Calculations with r2SCAN, run in GPAW 26.7.0, supplied the effective hole mass and minimum direct gap of the 12 crystals that contain lutetium collected in the table below. The mean atomic mass shown alongside follows from the formula alone and is not a calculated result.

| crystal | mean atomic mass (u) | hole mass (mₑ) | minimum direct gap (eV) |
|---|---|---|---|
| Lu2BeP2S (P-6m2) | 75.5 | 0.426 | 1.74 |
| Lu3AsSe3 (R3m) | 119.5 | 0.472 | 1.25 |
| Lu2S3 (R-3c) | 89.2 | 0.551 | 3.20 |
| LaLu2YO6 (P4/mmm) | 67.4 | 0.893 | 1.47 |
| BaNa3LuSe4 (P-43m) | 77.5 | 1.269 | 3.04 |
| LuBO3 (R-3c) | 46.8 | 1.330 | 6.11 |
| Lu2MgO4 (I4/mmm) | 62.6 | 1.340 | 4.08 |
| LaLuScAlO6 (R3) | 48.2 | 1.441 | 4.43 |
| LuNbO4 (P2/c) | 55.3 | 1.713 | 4.07 |
| CsLuBr2Cl2 (R3m) | 89.8 | 1.884 | 4.93 |
| LaLuAl2O6 (P-3m1) | 46.4 | 2.013 | 4.39 |
| LaLuMgO4 (I4mm) | 57.5 | 2.239 | 3.47 |

Broadly speaking, a larger effective hole mass goes hand in hand with a larger minimum direct gap in this table. The comparison between LaLuMgO4 and LuBO3 breaks the pattern. The effective hole mass is 2.239 mₑ for LaLuMgO4 and 1.330 mₑ for LuBO3, but the minimum direct gap of LaLuMgO4, 3.47 eV, is smaller than the 6.11 eV found for LuBO3.